Each of the 13 films that contain zinc below was calculated with PBEsol in GPAW, and the table gives the resulting ionisation energy and band gap.

```
crystal              crystal structure                   film  ionisation energy (eV)  band gap (eV)
SrZn2Sb2(10-11)                  P-3m1                  6.9 Å                     4.3           0.51
Zn5Si5C5S3O2(11-20)                  –  8 Å, O at the surface                     4.6           0.49
Na4ZnCdS4(001)                    I222                 21.8 Å                     4.8           2.10
ZnP2(001)                     P4_12_12                 13.8 Å                     5.0           1.41
ZnO(001)                     rock salt                  8.5 Å                     5.2           0.78
Zn2HgTe2Se(100)                   Imm2                  8.6 Å                     5.2           1.16
Zn5Te4Se(100)                      I-4                  9.5 Å                     5.3           1.34
Mg3ZnS4(11-20)                   P-6m2                  8.4 Å                     5.7           2.21
Zn4SeS3(11-20)                    P3m1                  9.6 Å                     6.0           2.32
Zn2CdHgS4(010)                      Cm                  5.9 Å                     6.0           2.01
MgZn2SeS2(11-20)                  P3m1                  3.9 Å                     6.1           2.78
TiZnO3(0001)                       R-3                  9.2 Å                     6.5           3.14
NaZnF3(001)                       Pnma                  8.1 Å                     7.2           3.68
```

The ionisation energy is highest for NaZnF3(001) (7.2 eV) and lowest for SrZn2Sb2(10-11) (4.3 eV). Sorting by ionisation energy roughly sorts by band gap as well, in the same direction. Compare Zn5Te4Se(100) and Na4ZnCdS4(001): the ionisation energy is 5.3 eV for Zn5Te4Se(100) and 4.8 eV for Na4ZnCdS4(001), while the band gap is 1.34 eV and 2.10 eV. So here the higher ionisation energy goes with the smaller band gap.